# The minimum direct gap and volume per atom of crystals that contain lutetium

None of the numbers below were measured. The minimum direct gap and volume per atom of these 9 crystals that contain lutetium were calculated with r2SCAN in VASP. The average atomic mass comes from the chemical formula rather than from the calculations.

\begin{tabular}{lrrr}
\hline
crystal & minimum direct gap (eV) & mean atomic mass (u) & volume per atom (Å³) \\
\hline
CsLuBr2Cl2 (R3m) & 4.91 & 90 & 33.67 \\
CsLuCdS3 (Cmcm) & 3.25 & 86 & 28.28 \\
Lu2H2C (I-4m2) & 1.63 & 73 & 19.79 \\
La2LuY3O9 (P3m1) & 4.56 & 58 & 14.36 \\
Lu2Si2O7 (C2/m) & 5.28 & 47 & 12.61 \\
LuGaO3 (cubic perovskite) & 4.36 & 59 & 10.81 \\
LuAl2BiO6 (Fm-3m) & 3.08 & 53 & 10.14 \\
LuAlO3 (Imma) & 5.18 & 50 & 9.94 \\
LuAl3O6 (R3) & 5.97 & 35 & 9.52 \\
\hline
\end{tabular}

There is a clear tendency here for a larger volume per atom to come with a higher mean atomic mass. Not every crystal fits. Lu2Si2O7 has a volume per atom of 12.61 Å³ and LuAl2BiO6 one of 10.14 Å³, so the volume per atom of Lu2Si2O7 is larger. Yet the mean atomic mass of Lu2Si2O7 is lower: 47 u against 53 u. CsLuBr2Cl2 has the largest volume per atom in the table, at 33.67 Å³, and LuAl3O6 the smallest, at 9.52 Å³.